## Gap between filled and empty levels and defect formation energy across nitrogen interstitials in crystals that contain nitrogen

The table lists the gap between filled and empty levels and defect formation energy of 9 nitrogen interstitials in crystals that contain nitrogen. All values were calculated with PBE in GPAW 26.7.0.

```
crystal,crystal structure,defect,gap between filled and empty levels (eV),defect formation energy (eV)
YN,zinc blende,"N interstitial, cell of 33 atoms",0.000,4.759
Y2Sc3InN6,Cm,"N interstitial, cell of 25 atoms",0.000,2.686
Ge2SiN4,Cc,"N interstitial, cell of 29 atoms",0.261,3.685
Ge3N4,I-43d,"N interstitial, cell of 29 atoms",0.172,3.965
AlIn3N4,P3m1,"N interstitial, cell of 33 atoms",0.000,2.583
Si3N4,P31c,"N interstitial, cell of 29 atoms",0.625,6.929
AlN,zinc blende,"N interstitial, cell of 55 atoms",0.848,7.800
Si5GeN8,Pm,"N interstitial, cell of 43 atoms",0.872,5.361
ScAlInN3,P3m1,"N interstitial, cell of 25 atoms",0.000,3.477
```

Crystals with a larger gap between filled and empty levels tend to have a higher defect formation energy as well. The N interstitial in Ge2SiN4 and the N interstitial in YN go against this. The N interstitial in Ge2SiN4 has the larger gap between filled and empty levels (0.261 eV against 0.000 eV), yet its defect formation energy is lower (3.685 eV against 4.759 eV). Averaged over the 3 crystals that contain indium, the gap between filled and empty levels is 0.000 eV. For the others it is 0.463 eV. Each defect is neutral, and any atom that is added or removed comes from or goes to the pure element.